**Crystals of two elements: density of states near the Fermi level, maximum zone-centre phonon frequency without LO shift, Fermi velocity and density**

The table lists the density of states near the Fermi level, maximum zone-centre phonon frequency without LO shift, Fermi velocity and density of 7 crystals of two elements, as calculated with PBEsol in CP2K.

| crystal | DOS within 0.2 eV of the Fermi level (states/eV per atom) | max. phonon at Γ, no LO shift (cm⁻¹) | mean Fermi velocity (×10⁵ m/s) | density (g/cm³) |
|---|---|---|---|---|
| ZrCu (CsCl type) | 1.3 | 160.3 | 3.06 | 7.586 |
| CsK (CsCl type) | 1.0 | 55.9 | 4.34 | 1.527 |
| NbSe (NiAs type) | 0.7 | 240.3 | 5.00 | 8.133 |
| TaO (rock salt) | 0.6 | 162.2 | 8.38 | 15.048 |
| ReW3 (P4/mmm) | 0.6 | 218.7 | 5.79 | 19.916 |
| MoSb (WC type) | 0.5 | 249.0 | 5.11 | 9.062 |
| MnB2 (P6/mmm) | 0.3 | 872.0 | 4.84 | 5.699 |

The density ranges from 1.527 g/cm³ for CsK to 19.916 g/cm³ for ReW3. Where the Fermi velocity is higher, the density is usually higher too. An exception is CsK: its Fermi velocity is higher than that of ZrCu (4.34 ×10⁵ m/s against 3.06 ×10⁵ m/s), yet its density is lower (1.527 g/cm³ against 7.586 g/cm³).